**A table of formation energy, volume per atom and density for crystals of space group R3m**

Every value in the table below is a calculated one: UPET 0.3.1 was used with PET-OMAD-S to obtain the formation energy, volume per atom and density of 6 crystals of space group R3m.

\begin{tabular}{lrrr}
\hline
crystal & formation energy (eV/atom) & volume per atom (Å³) & density (g/cm³) \\
\hline
BaSiGe & -0.353 & 27.50 & 4.79 \\
YAlAsP & -0.670 & 26.52 & 3.47 \\
Zn3CdSeS3 & -0.728 & 21.27 & 4.72 \\
ZnGaPS & -0.596 & 19.73 & 4.17 \\
Li2Cd4AuPt & -0.307 & 17.22 & 10.31 \\
HfGe2N4 & -0.538 & 11.16 & 8.07 \\
\hline
\end{tabular}

Li2Cd4AuPt stands out with the highest density in the table (10.31 g/cm³), while the lowest density belongs to YAlAsP (3.47 g/cm³). The density follows the formation energy fairly well here. In most pairs of crystals, the one with the higher formation energy also has the higher density. Not every pair follows this pattern. Compare BaSiGe and HfGe2N4: BaSiGe has the higher formation energy, -0.353 eV/atom to -0.538 eV/atom, and still its density, 4.79 g/cm³, is lower than the 8.07 g/cm³ of HfGe2N4.